### Electron affinity, band gap, ionisation energy and maximum atomic spin moment for a set of films that contain oxygen

We used the unnamed code with r2SCAN to calculate the electron affinity, band gap, ionisation energy and maximum atomic spin moment of 6 films that contain oxygen. The table shows the values. Structural relaxation had been done with PBEsol before these calculations.

```
crystal        crystal structure                    film  electron affinity (eV)  band gap (eV)  ionisation energy (eV)  max. spin moment of an atom (μB)
TiNiO3(0001)                 R-3                  13.6 Å                     6.9           0.60                   7.471                               1.6
NiWO4(001)                  P2/c                   9.8 Å                     5.3           1.60                   6.853                               1.6
HfVO4(001)                P2_1/c                   5.1 Å                     4.1           0.95                   5.039                               0.7
Ti3O5(001)                  Cmcm                   5.0 Å                     3.7           1.21                   4.875                               0.0
Li2VAlO4(100)                  –  10 Å, V at the surface                     2.2           0.91                   3.074                               1.5
Sr3Fe2O5(010)               Immm                   3.8 Å                     1.5           0.95                   2.484                               3.1
```

The largest band gap in the table is that of NiWO4(001), 1.60 eV. The smallest is that of TiNiO3(0001), 0.60 eV. The maximum atomic spin moment and the band gap show no clear relation in this table.